Calculated maximum shift of a host atom, maximum atomic spin moment, defect formation energy and maximum gap near the Fermi level of 8 point defects in crystals that contain scandium are collected in the table. All values were obtained with PBEsol in VASP.

| crystal | crystal structure | defect | max. shift of a host atom (Å) | max. spin moment of an atom (μB) | defect formation energy (eV) | max. gap near the Fermi level (eV) |
|---|---|---|---|---|---|---|
| Sc2Si2O7 | C2/m | Sc vacancy, cell of 32 atoms | 0.698 | 0.4 | 14.4 | 4.43 |
| MgScGaO4 | Imma | Mg vacancy, cell of 27 atoms | 0.194 | 0.4 | 9.0 | 2.80 |
| ScInN2 | P3m1 | In vacancy, cell of 35 atoms | 0.185 | 0.4 | 6.7 | 1.01 |
| YScTa2O8 | P2 | Y-on-Ta antisite (site 2 of 2), cell of 24 atoms | 0.321 | 0.3 | 4.3 | 3.89 |
| Cs2ScAgCl6 | Fm-3m | Cl vacancy, cell of 29 atoms | 1.287 | 0.2 | 3.7 | 1.52 |
| Sc2TaNbO8 | P2 | Nb interstitial, cell of 25 atoms | 0.185 | 0.5 | 3.4 | 1.97 |
| Sc3In2N5 | C2/m | N interstitial, cell of 31 atoms | 0.632 | 0.2 | 3.2 | 0.25 |
| Cs2ScCoBr6 | P-3m1 | Cs vacancy, cell of 29 atoms | 0.055 | 2.0 | 2.7 | 1.15 |

Crystals with a larger maximum atomic spin moment tend to have a smaller maximum shift of a host atom. Compared with the Y-on-Ta antisite in YScTa2O8, the Sc vacancy in Sc2Si2O7 has a larger maximum atomic spin moment (0.4 μB against 0.3 μB) but a larger maximum shift of a host atom (0.698 Å against 0.321 Å), contrary to the trend. The maximum shift of a host atom spans from 0.055 Å for the Cs vacancy in Cs2ScCoBr6 to 1.287 Å for the Cl vacancy in Cs2ScAgCl6. The defects are neutral, and their energies refer to atoms exchanged with the pure elements.